Crystals of space group C2 that contain antimony: calculated formation energy, density and mean nearest-neighbour distance

For 14 crystals of space group C2 that contain antimony, the formation energy, density and mean nearest-neighbour distance listed in the table are results of calculations carried out with VASP at the PBEsol level. Unlike the other entries, the mean atomic mass is taken from the formula rather than from the calculations.

```json
[
  {"crystal": "Y4TaNb2SbO16", "mean atomic mass (u)": 45.84, "formation energy (eV/atom)": -3.1144, "density (g/cm³)": 6.28, "mean nearest-neighbour distance (Å)": 1.97},
  {"crystal": "Ga5Sb3N2", "mean atomic mass (u)": 74.19, "formation energy (eV/atom)": -0.0720, "density (g/cm³)": 6.19, "mean nearest-neighbour distance (Å)": 2.18},
  {"crystal": "Cs2BiSbO4", "mean atomic mass (u)": 82.57, "formation energy (eV/atom)": -1.4932, "density (g/cm³)": 5.81, "mean nearest-neighbour distance (Å)": 2.27},
  {"crystal": "Ga2Cd2BiSbS8", "mean atomic mass (u)": 67.96, "formation energy (eV/atom)": -0.4135, "density (g/cm³)": 4.54, "mean nearest-neighbour distance (Å)": 2.38},
  {"crystal": "Al2Ga4SbAs4P", "mean atomic mass (u)": 65.44, "formation energy (eV/atom)": -0.3169, "density (g/cm³)": 4.68, "mean nearest-neighbour distance (Å)": 2.45},
  {"crystal": "KCrSb2S7", "mean atomic mass (u)": 50.82, "formation energy (eV/atom)": -0.3448, "density (g/cm³)": 3.06, "mean nearest-neighbour distance (Å)": 2.45},
  {"crystal": "Al2Ga2Bi2SbP", "mean atomic mass (u)": 95.51, "formation energy (eV/atom)": -0.0618, "density (g/cm³)": 5.72, "mean nearest-neighbour distance (Å)": 2.51},
  {"crystal": "AlGaIn2BSb5", "mean atomic mass (u)": 94.60, "formation energy (eV/atom)": 0.0927, "density (g/cm³)": 5.51, "mean nearest-neighbour distance (Å)": 2.52},
  {"crystal": "KAgSb2S4", "mean atomic mass (u)": 64.84, "formation energy (eV/atom)": -0.4236, "density (g/cm³)": 4.14, "mean nearest-neighbour distance (Å)": 2.53},
  {"crystal": "AlGaInSb2As", "mean atomic mass (u)": 88.33, "formation energy (eV/atom)": -0.1454, "density (g/cm³)": 5.14, "mean nearest-neighbour distance (Å)": 2.57},
  {"crystal": "Al2Ga3In4BSb10", "mean atomic mass (u)": 97.54, "formation energy (eV/atom)": 0.0113, "density (g/cm³)": 5.45, "mean nearest-neighbour distance (Å)": 2.61},
  {"crystal": "Al2Ga3InSb4As2", "mean atomic mass (u)": 84.57, "formation energy (eV/atom)": 0.0215, "density (g/cm³)": 6.36, "mean nearest-neighbour distance (Å)": 2.71},
  {"crystal": "Al2Ga3InSb6", "mean atomic mass (u)": 92.38, "formation energy (eV/atom)": 0.0237, "density (g/cm³)": 6.53, "mean nearest-neighbour distance (Å)": 2.82},
  {"crystal": "Cd2Sn2Bi3Sb", "mean atomic mass (u)": 151.37, "formation energy (eV/atom)": 0.0854, "density (g/cm³)": 6.88, "mean nearest-neighbour distance (Å)": 2.83}
]
```

- Of the crystals in the table, Cd2Sn2Bi3Sb has the largest mean nearest-neighbour distance, at 2.83 Å, while Y4TaNb2SbO16 has the smallest, at 1.97 Å.
- On the whole, the formation energy and the mean nearest-neighbour distance rise together: where the formation energy is higher, the mean nearest-neighbour distance is usually larger too.
- One departure from the trend concerns Ga5Sb3N2 and KAgSb2S4. Although the formation energy of Ga5Sb3N2 is higher, at -0.0720 eV/atom compared with -0.4236 eV/atom, its mean nearest-neighbour distance is smaller, 2.18 Å against 2.53 Å.
- The comparison of AlGaIn2BSb5 with Al2Ga3In4BSb10 also breaks the pattern: with 0.0927 eV/atom against 0.0113 eV/atom, AlGaIn2BSb5 has the higher formation energy of the two, while its mean nearest-neighbour distance (2.52 Å) is smaller than that of Al2Ga3In4BSb10 (2.61 Å).

These calculations leave open whether each of the crystals can be made, and several of them have so far existed only on paper.